### Calculated Young's modulus, Debye temperature and lattice parameter a for crystals of space group P6_3/mmc that contain oxygen

The table lists the Young's modulus, Debye temperature and lattice parameter a of 10 crystals of space group P6_3/mmc that contain oxygen, calculated with SevenNet-l3i5 in SevenNet 0.13.0.

```
crystal    Young's modulus (GPa)  elastic Debye temperature (K)  a (Å)
Mg4Ga2O7                     128                          520.9   3.26
Zn4AlInO7                    133                          438.3   3.29
Zn2AlInO5                    141                          453.7   3.29
GaInO3                       185                          481.2   3.37
Mg2GaInO5                    135                          474.4   3.37
ScZn4InO7                    126                          424.8   3.38
GaInCu2O5                     82                          324.5   3.42
GaInCd2O5                     82                          298.7   3.48
YGaO3                        175                          500.6   3.56
GaBiO3                       122                          333.8   3.63
```

In most cases, a crystal with a higher Young's modulus also has a higher Debye temperature. Compare Zn2AlInO5 with Mg4Ga2O7. The Young's modulus of Zn2AlInO5 is higher (141 GPa against 128 GPa), while its Debye temperature is lower (453.7 K against 520.9 K).